The minimum direct gaps reported here for 14 crystals of four elements are calculated values. They were obtained with GPAW 26.7.0, using PBEsol. Mean atomic masses were obtained from the chemical formulas rather than from the calculations.

```
crystal     structure  minimum direct gap (eV)  mean atomic mass (u)
BaCaMg4Bi4       P2/m                    0.439                111.05
SrZnTeSe          R3m                    1.199                 89.89
BaHfSO2        P4/mmm                    2.302                 75.98
KHf2BiO6         Amm2                    3.914                 70.11
Zn5CdSe3S3         Cm                    1.361                 64.37
Ti3WPb3O12         R3                    3.438                 60.05
TaAlSn2O6      P4/mmm                    1.046                 54.13
CdGe2SnN4          Cm                    0.648                 54.05
Sc2Cd3SnO8         Cm                    1.243                 48.13
Al5InAs3P3         P1                    1.490                 47.28
Cr2AgBiO8         I-4                    1.309                 45.74
RbMg2TlF6      P4/mmm                    4.632                 45.24
Sc2In3B3N8         Pm                    0.911                 36.18
RbInH8N4         P4/n                    2.621                 18.88
```

A systematic dependence of the mean atomic mass on the minimum direct gap cannot be identified from these data. The largest minimum direct gap in the table is found for RbMg2TlF6, at 4.632 eV, and the smallest for BaCaMg4Bi4, at 0.439 eV. The mean minimum direct gap amounts to 0.979 eV for the 3 crystals that contain tin and to 2.147 eV for all other crystals in the table.